The band gaps given here for 9 crystals that contain oxygen were obtained by calculation, with TPSS as the method and VASP as the code. These calculations start from structures relaxed in a preceding step with PBEsol. The mean atomic mass is taken from the chemical formula and does not depend on the calculations.

```
crystal            band gap (eV)  mean atomic mass (u)
AlGaCO (P3m1)              0.000                    31
GdInCuO4 (I4mm)            0.000                    57
TaBi2SbO10 (P4mm)          0.000                    63
Ag3PO4 (P-43n)             0.153                    52
TaVO5 (I4mm)               0.224                    45
GaCuO2 (P6_3/mmc)          0.978                    41
HfGeO4 (I4_1/a)            4.430                    53
ZrHfO4 (I4_1/a)            4.434                    56
Hf3GeO8 (C2)               4.858                    61
```

Within this set of crystals, the mean atomic mass does not depend on the band gap in any evident manner.

Calculations of this kind do not show whether all of these crystals can be made, and some of them exist only on paper.